# Longitudinal speed of sound, birefringence and Debye temperature of crystals that contain silicon

The following table gives longitudinal speed of sound, birefringence and Debye temperature for 11 crystals that contain silicon, as calculated by VASP at the PBEsol level.

```
crystal	longitudinal speed of sound (km/s)	birefringence, extraordinary less ordinary index	elastic Debye temperature (K)
SnSiO3 (R-3)	4.61	0.01	395.86
ZrHfTiSiO8 (I-4)	6.70	-0.12	402.12
Hf3TiNi4Si4 (P-43m)	5.90	0.00	448.68
Nb4Co4Si3Ge (P-43m)	7.01	0.00	533.99
SiSn3C4 (P-43m)	6.80	0.00	547.72
Hf2SiGeO8 (I-4m2)	7.01	0.09	552.91
Mg2SiSnN4 (I-4)	7.71	0.09	610.23
Mg2SiSnO6 (R3)	7.83	-0.11	686.92
SiC (wurtzite)	12.07	0.07	1139.85
SiC (P6_3mc)	12.09	0.06	1144.96
SiO2 (Pa-3)	11.85	0.00	1202.02
```

Among the crystals listed, longitudinal speed of sound is highest for SiC (P6_3mc) and lowest for SnSiO3, with 12.09 km/s and 4.61 km/s respectively. The data show a general tendency for Debye temperature to increase as longitudinal speed of sound increases.

ZrHfTiSiO8 and Hf3TiNi4Si4 do not follow this tendency. The longitudinal speed of sound of ZrHfTiSiO8 is higher (6.70 km/s vs. 5.90 km/s), yet its Debye temperature is lower than that of Hf3TiNi4Si4 (402.12 K vs. 448.68 K). For the 3 entries that contain carbon, the mean longitudinal speed of sound is 10.32 km/s. It is 7.33 km/s for all other entries.